# Estimated Vickers hardness and density for crystals of space group Pmm2 that contain phosphorus, as calculated

The following table holds 9 crystals of space group Pmm2 that contain phosphorus. For each of them the estimated Vickers hardness and density were calculated with PBE, and the program used was VASP.

| crystal | estimated Vickers hardness (GPa) | density (g/cm³) |
|---|---|---|
| GaIn3Sb3P | 3.3 | 5.22 |
| Al2In2As3P | 5.0 | 4.38 |
| Al3BAs2P2 | 7.6 | 3.20 |
| AlGaInAsP2 | 5.9 | 4.10 |
| AlGaIn2As3P | 5.0 | 4.71 |
| In4Sb3P | 3.2 | 5.26 |
| Al4SbAs2P | 5.8 | 3.50 |
| Al3InSb2AsP | 4.7 | 4.14 |
| Al3InSbAsP2 | 5.4 | 3.77 |

If we compare two crystals, the one with the higher estimated Vickers hardness will in most cases have the lower density. AlGaIn2As3P and Al3InSb2AsP go against this. Although AlGaIn2As3P has the higher estimated Vickers hardness of the two (5.0 GPa and 4.7 GPa), its density of 4.71 g/cm³ is higher than the 4.14 g/cm³ of Al3InSb2AsP.